For 10 crystals of space group P-3m1 that contain arsenic, elastic constant C13 and lattice parameter a were calculated with PET-MAD-S 1.6, using UPET 0.3.1. The table gives the results. Unlike the other columns, the mean atomic mass needs no calculation. The formula fixes it.

| crystal | mean atomic mass (u) | C13 (GPa) | a (Å) |
|---|---|---|---|
| BaPb2As2 | 140.3 | 21.50 | 5.2074 |
| Ag3Bi2AsSe6 | 107.5 | 47.20 | 4.0779 |
| BaCd2As2 | 102.4 | 29.11 | 4.5435 |
| CaCd2As2 | 82.9 | 27.58 | 4.4062 |
| V3WAs4 | 79.5 | 125.99 | 3.2644 |
| GaIn2AsP2 | 72.7 | 51.48 | 3.8143 |
| As3Se2S | 69.1 | 64.35 | 3.9064 |
| AlIn2AsP2 | 65.6 | 54.09 | 3.7910 |
| BaSrMg4As4 | 62.2 | 23.65 | 4.4488 |
| Ca2AsF | 43.5 | 3.46 | 4.0271 |

The table shows a tendency: a higher elastic constant C13 goes mostly with a smaller lattice parameter a. BaCd2As2 and Ca2AsF go against this. BaCd2As2 has the higher elastic constant C13 (29.11 GPa against 3.46 GPa), yet its lattice parameter a is larger: 4.5435 Å against 4.0271 Å. 125.99 GPa for V3WAs4 is the highest elastic constant C13 listed. The lowest is 3.46 GPa, for Ca2AsF.